Calculated Debye temperature and volume per atom of crystals that contain sulfur

For 16 crystals that contain sulfur, the table shows the Debye temperature and volume per atom. These were obtained from PET-MAD-S 1.6 calculations in UPET 0.3.1.

| crystal | elastic Debye temperature (K) | volume per atom (Å³) |
|---|---|---|
| Cd6Te3Se2S (C2/m) | 225.1 | 25.009 |
| Be2AlCuS4 (I-42m) | 518.6 | 16.373 |
| Pb4Te2SeS (C2/m) | 176.2 | 31.548 |
| Zn8Te3Se2S3 (Pm) | 275.6 | 23.551 |
| NbInS2O2 (Cmmm) | 419.7 | 16.527 |
| Na3SI (Pm-3m) | 235.0 | 29.515 |
| Hg5TeS4 (I-4m2) | 146.3 | 27.836 |
| Ga2TeSeS (Cc) | 231.3 | 27.413 |
| Mg2Zn3SeS4 (R3m) | 327.9 | 21.464 |
| Ge4SeS7 (R3m) | 338.0 | 19.896 |
| Hf2SeS (Imm2) | 346.5 | 18.147 |
| In2TeS2 (I4_1md) | 173.1 | 31.763 |
| ZnCd3TeSe2S (Pm) | 202.1 | 27.691 |
| Sb4Te4SeS (Pm) | 149.8 | 32.284 |
| Cd6Te5S (P-4m2) | 161.8 | 33.392 |
| Mg3AlBS6 (Pmn2_1) | 411.0 | 19.530 |

The volume per atom and the Debye temperature tend to move in opposite directions. Where the volume per atom is larger, the Debye temperature is mostly lower. In2TeS2 and Hg5TeS4 go against this tendency. The volume per atom of In2TeS2 is larger, 31.763 Å³ against 27.836 Å³. Yet its Debye temperature is higher, 173.1 K against 146.3 K. The mean Debye temperature is 193.5 K for the 9 crystals that contain tellurium. It is 371.0 K for the remaining crystals. These calculations do not show whether all of these crystals can be made. Some exist only on paper.